### Computed change in volume per atom and distance to the site's neighbours: point defects in crystals that contain titanium

LDA calculations in SIESTA 5.4.2 give the change in volume per atom and distance to the site's neighbours shown below for 12 point defects in crystals that contain titanium.

| crystal | crystal structure | defect | change in volume (%) | mean distance to neighbours (Å) |
|---|---|---|---|---|
| Ti4AlRu5 | P4/mmm | 25% Hf | 3.269 | 2.8622 |
| TiSn3S8 | R-3m | Br-doped, cell of 24 atoms | 1.661 | 2.8287 |
| TiW7 | Cmmm | 14.3% Ta | 1.064 | 2.7488 |
| Hf2TiSe3S3 | P3m1 | 16.7% As | 0.045 | 2.5796 |
| TiS | NiAs type | 12.5% Se | 2.191 | 2.5181 |
| TiPtS4 | P-3m1 | Ga-doped, cell of 24 atoms | −0.072 | 2.4507 |
| Hf2Ti3N5 | Immm | 10% Se | 7.167 | 2.4455 |
| Ti4NbN5 | Immm | 20% O | 0.455 | 2.1507 |
| TiO2 | rutile | 12.5% In, +1.2% biaxial strain in the (001) plane | 2.091 | 2.1263 |
| HfTi5N6 | P2/m | 10% W | 0.568 | 2.1252 |
| TiNbSbO6 | P-1 | 8.33% N | 2.142 | 2.0415 |
| TiIrO4 | Cmmm | 12.5% N | 0.856 | 1.9491 |

Values of distance to the site's neighbours run from 1.9491 Å (TiIrO4 with 12.5% N) up to 2.8622 Å (Ti4AlRu5 with 25% Hf). No clear link between the change in volume per atom and the distance to the site's neighbours appears here. Crystals that contain oxygen (3 in all) average 2.0390 Å in distance to the site's neighbours, against 2.5233 Å for the remaining ones.